# Calculated minimum direct gaps across crystals that contain nitrogen

Calculations with revPBE in ABINIT 10.8.3 supply the minimum direct gaps of 17 crystals that contain nitrogen, which the following table sets side by side. We take the structures as relaxed with PBE and do not relax them again. The mean atomic mass does not come from the calculations. It follows directly from the chemical formula.

```
crystal            minimum direct gap (eV)  mean atomic mass (u)
AlN (NiAs type)                        4.9                 20.49
Si5GeN8 (Pm)                           4.1                 23.22
AlN (wurtzite)                         4.1                 20.49
GaAl3N4 (Pm)                           3.5                 25.84
AlN (P6_3/mmc)                         3.3                 20.49
ScAlN2 (P3m1)                          3.1                 24.99
Al3B5N8 (C2)                           3.0                 15.44
In3B5N8 (C2)                           2.3                 31.91
YScInN3 (P3m1)                         2.1                 48.45
GaN (wurtzite)                         1.8                 41.87
Sc3AlN4 (Pm)                           1.7                 27.23
AlN (WC type)                          1.6                 20.49
Sc3GaN4 (Pm)                           1.5                 32.58
Hf5GeN8 (Pm)                           1.4                 76.94
MgSnN2 (P-4m2)                         0.8                 42.76
InAlN2 (P3m1)                          0.7                 42.45
Sc2AlIn2N5 (I4mm)                      0.6                 41.66
```

The largest minimum direct gap belongs to AlN (NiAs type) (4.9 eV) and the smallest to Sc2AlIn2N5 (0.6 eV). The table shows an opposing tendency: a higher mean atomic mass usually goes with a smaller minimum direct gap. The trend does not hold for Si5GeN8 and Al3B5N8. The mean atomic mass of Si5GeN8 (23.22 u) exceeds that of Al3B5N8 (15.44 u), while the minimum direct gap of Si5GeN8 (4.1 eV) is larger than the 3.0 eV of Al3B5N8. A further counterexample comes from GaAl3N4 and AlN (WC type). GaAl3N4 carries the higher mean atomic mass (25.84 u against 20.49 u), and still its minimum direct gap comes out larger, at 3.5 eV compared with 1.6 eV for AlN (WC type). Among the crystals, 4 contain indium. Their mean minimum direct gap is 1.4 eV, against 2.7 eV for all the others.